Calculated band gaps for crystals of space group P-4m2

LDA calculations in Elk supplied the band gaps of the 10 crystals of space group P-4m2 in the following table. No relaxation was performed at this stage. The structures had already been relaxed with PBEsol. The column of mean atomic mass derives from the formula alone, not from the calculations.

| crystal | mean atomic mass (u) | band gap (eV) |
|---|---|---|
| In2SbP | 96 | 0.0 |
| Hf2SiGeS2 | 87 | 0.0 |
| GaAlSb2 | 85 | 0.4 |
| SiGe2Sn | 73 | 0.0 |
| GaAlAs2 | 62 | 0.9 |
| HfSnO4 | 60 | 1.8 |
| HfTiO4 | 48 | 2.3 |
| GaAlP2 | 40 | 1.4 |
| GeSiC2 | 31 | 1.5 |
| GaAlN2 | 31 | 2.9 |

On the whole, the band gap is smaller where the mean atomic mass is higher. An exception is HfSnO4: its mean atomic mass is higher than that of GaAlP2 (60 u against 40 u), yet its band gap is larger (1.8 eV against 1.4 eV). A further exception is HfTiO4: its mean atomic mass of 48 u is higher than the 31 u of GeSiC2, yet its band gap of 2.3 eV is larger than the 1.5 eV of GeSiC2. A mean band gap of 0.5 eV is found for the 3 crystals that contain germanium, and of 1.4 eV for the rest. Each step down the group gives a lower value of band gap: GaAlN2 2.9 eV, GaAlP2 1.4 eV, GaAlAs2 0.9 eV, GaAlSb2 0.4 eV.